Crystals of space group P4mm that contain silver and their calculated lattice parameter a and shear modulus

We list below the lattice parameter a and shear modulus of 12 crystals of space group P4mm that contain silver. None of these numbers is measured: all come from EAM calculations run in LAMMPS 22 Jul 2025.

```
crystal    a (Å)  shear modulus (GPa)
Co2NiAg     2.66                46.32
Co2CuAg     2.68                44.53
NiCu2Ag     2.70                29.13
CoCuAg2     2.79                40.56
CoCu2Ag3    2.83                32.58
Ag2Au3Pt    2.83                32.61
Ti7Al4Ag3   2.87                24.82
Fe2Ag3Pd3   3.90                49.02
Fe2Co3Ag3   3.93                49.08
Cu3Ag3Au2   3.98                34.81
Ag3Au2Pd3   3.99                37.46
Mg3Ag13     4.15                22.42
```

In this table, the lattice parameter a and the shear modulus show no clear relation to each other. The lattice parameter a hardly differs between Co2CuAg (2.68 Å) and NiCu2Ag (2.70 Å). Their shear moduli, however, are quite different, 44.53 GPa against 29.13 GPa.